Computed volume per atom and density for crystals that contain platinum

For 9 crystals that contain platinum, the table gives the volume per atom and density. The calculations used SevenNet-0 as implemented in SevenNet. The mean atomic mass needs no calculation. It follows from the formula.

```
crystal    structure  volume per atom (Å³)  density (g/cm³)  mean atomic mass (u)
Fe2Co3Pt        Cmmm                  11.8           11.301                  80.6
Ni3Pt           Pmmm                  12.2           12.678                  92.8
NiPtGe2       Pmc2_1                  15.2           10.876                  99.8
Pt3Sn     Cu3Au type                  16.8           17.422                 176.0
NiPt            R-3m                  13.5           15.606                 126.9
NiPtW           Imm2                  14.0           17.258                 145.9
Al4Ni3Pt        Cmmm                  12.7            7.824                  59.9
Ni3Pt           C2/m                  12.1           12.710                  92.8
TiAu3Pt5        Imm2                  16.3           18.306                 179.4
```

The volume per atom and the mean atomic mass tend to rise together. For Al4Ni3Pt and Ni3Pt (C2/m) the order is not as expected. Al4Ni3Pt has a larger volume per atom (12.7 Å³ against 12.1 Å³) and a lower mean atomic mass (59.9 u against 92.8 u).